For 14 crystals that contain bismuth, the effective hole mass, band gap and effective electron mass were calculated with PBE, using the unnamed plane-wave code, and are collected in the following table. With PBE, band gaps are usually found to be smaller than the measured values.

| crystal | structure | hole mass (mₑ) | band gap (eV) | electron mass (mₑ) |
|---|---|---|---|---|
| Au2BiSbSe4 | Cc | 1.48 | 0.80 | 0.36 |
| Ba2Cd2BiAsF2 | P2_1/m | 0.27 | 0.40 | 0.22 |
| B3BiO6 | C2 | 1.65 | 3.96 | 0.96 |
| Al5BiSb4 | I-4m2 | 0.13 | 0.86 | 0.06 |
| Sc3BiSe2O4 | Amm2 | 0.73 | 0.93 | 0.77 |
| Li2NbBiO6 | R-3 | 2.23 | 1.30 | 0.74 |
| ScBiO3 | R32 | 0.82 | 2.18 | 2.49 |
| AuBiS2 | P-6m2 | 0.49 | 0.88 | 0.42 |
| AgBiO2 | R-3m | 1.56 | 0.94 | 0.45 |
| LaSc2BiO6 | R32 | 3.61 | 1.89 | 0.51 |
| BiHS | P4/nmm | 0.49 | 0.43 | 0.17 |
| LaGa2BiO6 | P-3m1 | 2.48 | 2.25 | 0.54 |
| CsBi | P2_1/c | 0.53 | 0.31 | 0.53 |
| Ca2TaBiO6 | I4/m | 0.49 | 2.55 | 0.66 |

The band gap is largest for B3BiO6 (3.96 eV) and smallest for CsBi (0.31 eV). A tendency can be seen for the effective electron mass to be larger where the band gap is larger. An exception is seen with Al5BiSb4 and CsBi: Al5BiSb4 has the larger band gap (0.86 eV against 0.31 eV), yet its effective electron mass (0.06 mₑ) is smaller than that of CsBi (0.53 mₑ).